Volume per atom and electronic permittivity of crystals that contain oxygen

Below are the volume per atom and electronic permittivity of 11 crystals that contain oxygen. The calculations used PBE as implemented in VASP.

| crystal | volume per atom (Å³) | electronic relative permittivity |
|---|---|---|
| HfTiPb2O6 (P4/mmm) | 13.5 | 7.39 |
| K2TaNbO6 (P4/mmm) | 13.1 | 6.00 |
| NaLiCO3 (C2/m) | 11.5 | 2.34 |
| BaO (P4/nmm) | 21.8 | 4.50 |
| TiO2 (P4_2/nmc) | 10.2 | 7.86 |
| CaTiO3 (Amm2) | 12.0 | 5.55 |
| Si3CO8 (C2) | 12.2 | 2.53 |
| La3YAl4O12 (Im-3m) | 10.9 | 4.76 |
| Li2TaPO6 (R-3) | 9.1 | 4.66 |
| LuYAl2O6 (P-3m1) | 11.7 | 3.75 |
| Ba2YBiO6 (Fm-3m) | 16.3 | 4.79 |

BaO has the largest volume per atom in the table, 21.8 Å³, and Li2TaPO6 has the smallest volume per atom, 9.1 Å³. The volume per atom does not follow the electronic permittivity in any clear way here. Similar electronic permittivities do not guarantee similar volumes per atom: La3YAl4O12 has 4.76 and 10.9 Å³, Ba2YBiO6 has 4.79 and 16.3 Å³.